# Band gap, density and effective electron mass across crystals that contain copper

Here are 7 crystals that contain copper. Their band gap, density and effective electron mass were calculated with r2SCAN in the unnamed code. Mean atomic masses are from the formulas, not from the runs.

```
crystal	structure	band gap (eV)	density (g/cm³)	mean atomic mass (u)	electron mass (mₑ)
Na6CuAuO4	Cmmm	1.82	3.72	39	1.377
Be2InCuS4	I-42m	2.06	3.83	41	0.297
Na3LiCu4O4	Imm2	1.74	3.86	33	0.821
TaCu3S4	I-42m	0.75	5.55	62	0.496
Ga2Cu2Te3S	C2	0.77	5.68	85	0.099
CaCu2Te2	P-3m1	1.30	5.89	84	0.424
InCuO2	R-3m	0.68	6.39	53	0.505
```

The largest effective electron mass belongs to Na6CuAuO4 (1.377 mₑ) and the smallest to Ga2Cu2Te3S (0.099 mₑ). Where the effective electron mass is larger, the mean atomic mass is mostly lower. An exception: TaCu3S4 has a larger effective electron mass than Be2InCuS4 (0.496 mₑ, 0.297 mₑ), and still its mean atomic mass is higher (62 u, 41 u). For the 3 entries that contain oxygen, the effective electron mass averages 0.901 mₑ. The remaining ones average 0.329 mₑ.